## Crystals of space group Cmmm, maximum atomic spin moment and mean nearest-neighbour distance

Here are 6 crystals of space group Cmmm. Their maximum atomic spin moment and mean nearest-neighbour distance were calculated with r2SCAN in GPAW 26.7.0. Mean atomic mass comes straight from the formula, not from the calculations.

<table>
<tr><th>crystal</th><th>max. spin moment of an atom (μB)</th><th>mean atomic mass (u)</th><th>mean nearest-neighbour distance (Å)</th></tr>
<tr><td>GaFeCo2</td><td>3.0</td><td>60.9</td><td>2.45</td></tr>
<tr><td>Nb3MoO8</td><td>2.0</td><td>41.9</td><td>2.00</td></tr>
<tr><td>Fe2Ni9Pt</td><td>3.1</td><td>69.6</td><td>2.47</td></tr>
<tr><td>VCdO3</td><td>1.1</td><td>42.3</td><td>1.89</td></tr>
<tr><td>Ta2NiO6</td><td>1.7</td><td>57.4</td><td>1.95</td></tr>
<tr><td>GaFe5</td><td>2.8</td><td>58.2</td><td>2.50</td></tr>
</table>

Where the mean nearest-neighbour distance is larger, the maximum atomic spin moment is mostly larger as well. GaFe5 and GaFeCo2 go against this: GaFe5 has the larger mean nearest-neighbour distance (2.50 Å vs 2.45 Å), yet its maximum atomic spin moment is smaller (2.8 μB vs 3.0 μB). The mean nearest-neighbour distance ranges from 1.89 Å for VCdO3 to 2.50 Å for GaFe5.